The numbers in this table are calculated, not measured: density and mean nearest-neighbour distance for 11 crystals of space group P4_2/mnm, from PET-OMAD-S runs in UPET 0.3.1.

```
crystal   density (g/cm³)  mean nearest-neighbour distance (Å)
Ga3Os                9.39                                2.450
SiO2                 4.23                                1.766
MoO2                 6.56                                1.956
Ga3Fe                7.14                                2.346
V2MoS6               4.26                                2.270
HfO2                 9.41                                2.077
MgSe                 3.14                                2.553
WO2                 10.88                                1.967
HgS                  7.26                                2.496
Ti2InNi2             7.53                                2.530
Ta                  16.70                                2.699
```

Sorting by mean nearest-neighbour distance leaves the density column without any clear trend.